The table summarizes PBEsol results from the unnamed code for the maximum atomic spin moment, outward shift of the neighbours, gap between filled and empty levels and maximum shift of a host atom of 6 boron vacancies in crystals that contain oxygen.

```
crystal     crystal structure                       defect  max. spin moment of an atom (μB)  mean outward shift of neighbours (Å)  gap between filled and empty levels (eV)  max. shift of a host atom (Å)
SnPbB2O6                  R-3  B vacancy, cell of 39 atoms                               0.2                                  0.17                                     0.000                           0.61
BaInBO3F2               P-62c  B vacancy, cell of 47 atoms                               0.7                                  0.07                                     0.000                           0.41
KZn2BBr2O3                R32  B vacancy, cell of 35 atoms                               0.7                                  0.06                                     0.053                           0.13
KBe2BO3F2                 R32  B vacancy, cell of 35 atoms                               0.7                                  0.07                                     0.132                           0.36
GaBO3                    R-3c  B vacancy, cell of 39 atoms                               0.7                                  0.04                                     0.215                           0.04
NaMgBO3                  C2/c  B vacancy, cell of 35 atoms                               0.8                                 -0.03                                     0.261                           0.56
```

The outward shift of the neighbours and the gap between filled and empty levels tend to run counter to each other, with a larger outward shift of the neighbours generally accompanied by a smaller gap between filled and empty levels. Still, there are departures from the trend, such as the B vacancy in KBe2BO3F2 and the B vacancy in KZn2BBr2O3. Here the B vacancy in KBe2BO3F2 has the larger outward shift of the neighbours, at 0.07 Å against 0.06 Å, while its gap between filled and empty levels is larger, at 0.132 eV against 0.053 eV.